# Formation energy and volume per atom in a set of crystals that contain holmium

The table below lists the formation energy and volume per atom of 13 crystals that contain holmium, as calculated with PBE in VASP. The mean atomic mass follows from the formula and is therefore not a calculated result.

| crystal | structure | formation energy (eV/atom) | mean atomic mass (u) | volume per atom (Å³) |
|---|---|---|---|---|
| Ba5HoNi3Ag3 | Pmc2_1 | −0.09 | 112.61 | 30.57 |
| Ho3Mn2Te3Se4 | P6_3 | −1.35 | 108.61 | 26.02 |
| Ho2In8Co | P4/mmm | −0.30 | 118.85 | 23.37 |
| HoVPd | P-62m | −0.25 | 107.43 | 19.61 |
| Ho2Ga10Ni | I4/mmm | −0.35 | 83.52 | 18.74 |
| HoNiAs2 | P4/nmm | −0.87 | 93.37 | 18.19 |
| HoAlCo | Amm2 | −0.39 | 83.61 | 17.28 |
| CaHoFe4Ge4 | P4/mmm | −0.38 | 71.89 | 16.34 |
| Ho2Sc2Co7Si2 | Pbam | −0.36 | 68.34 | 14.73 |
| HoCoNi8Pb2 | I4_1/amd | 0.08 | 92.32 | 14.51 |
| HoCr2BP | Cmcm | −0.51 | 62.14 | 13.92 |
| Ho3Co2Ru6B6 | Fmmm | −0.49 | 75.53 | 12.85 |
| HoFe10Si2 | Immm | −0.25 | 59.97 | 12.56 |

As the mean atomic mass increases, the volume per atom mostly increases too. Not every pair follows this pattern. For HoCoNi8Pb2 the mean atomic mass is 92.32 u and for Ho2Ga10Ni it is 83.52 u, so HoCoNi8Pb2 has the higher mean atomic mass, yet the volume per atom of HoCoNi8Pb2, 14.51 Å³, is smaller than the 18.74 Å³ of Ho2Ga10Ni. Comparing Ho3Co2Ru6B6 with Ho2Sc2Co7Si2 yields one more exception: the mean atomic mass is higher for Ho3Co2Ru6B6 (75.53 u) than for Ho2Sc2Co7Si2 (68.34 u), but the volume per atom of Ho3Co2Ru6B6 (12.85 Å³) is smaller than that of Ho2Sc2Co7Si2 (14.73 Å³). The volume per atom is largest for Ba5HoNi3Ag3, at 30.57 Å³, and smallest for HoFe10Si2, at 12.56 Å³.